**Table of minimum direct gap and ionisation energy for sheets that contain gallium**

This step of the workflow collects the minimum direct gap and ionisation energy of 7 sheets that contain gallium, each calculated with PBE+D3 using CP2K. Before these calculations, the structures had been relaxed with a different method, PBE+D3(BJ).

```
crystal,form,minimum direct gap (eV),ionisation energy (eV)
Ga2TeSe,4 layers,0.668,4.673
GaTe,3 layers,1.050,4.661
GaAgBr4,2 layers,1.250,6.006
GaInS2,2 layers,1.585,6.017
GaSe,single layer,2.109,5.889
GaS,"turned 180°, S over Ga",2.119,6.012
Ga2SeS,single layer,2.290,6.018
```

As a general tendency, the ionisation energy and the minimum direct gap rise together: crystals whose ionisation energy is higher usually have a larger minimum direct gap. GaTe and Ga2TeSe are one counterexample. The ionisation energy of Ga2TeSe (4.673 eV) is higher than that of GaTe (4.661 eV), but the minimum direct gap of Ga2TeSe (0.668 eV) is smaller than that of GaTe (1.050 eV).